Work function and density of states near the Fermi level of films that contain copper

We calculated the work function and density of states near the Fermi level for 9 films that contain copper, using revPBE in SIESTA 5.4.2, and collected the results in the table that follows. All crystal structures had been relaxed with PBEsol before these calculations were run.

| crystal | crystal structure | film | work function (eV) | DOS within 0.2 eV of the Fermi level (states/eV per atom) |
|---|---|---|---|---|
| AlCu(10-10) | R-3m | 5.6 Å | 4.1 | 0.4 |
| CoCuPt2(110) | Pmmm | 8.6 Å | 4.9 | 1.0 |
| MgCu3(11-20) | R-3m | 6.8 Å | 3.4 | 0.3 |
| CoCu3Ag(010) | Imm2 | 3.6 Å | 4.3 | 0.9 |
| CoCu2(110) | I4/mmm | 5.2 Å | 4.3 | 0.9 |
| Cu2AgSn(100) | Pmn2_1 | 6.7 Å | 4.3 | 0.4 |
| In4CuAg(100) | I422 | 6.8 Å | 3.8 | 0.4 |
| HfCuGe(001) | I4/mmm | 20.0 Å | 3.0 | 0.4 |
| Ca2CuO3(010) | Immm | 3.8 Å | 3.5 | 0.6 |

There is a tendency here: where the work function is larger, the density of states near the Fermi level is usually higher too. The tendency does not hold for every pair. Cu2AgSn(100) has the larger work function (4.3 eV against 3.5 eV for Ca2CuO3(010)), yet its density of states near the Fermi level of 0.4 states/eV per atom is lower than that of Ca2CuO3(010), at 0.6 states/eV per atom. Of the crystals here, 3 contain cobalt. Their mean work function is 4.5 eV, against 3.7 eV for the others.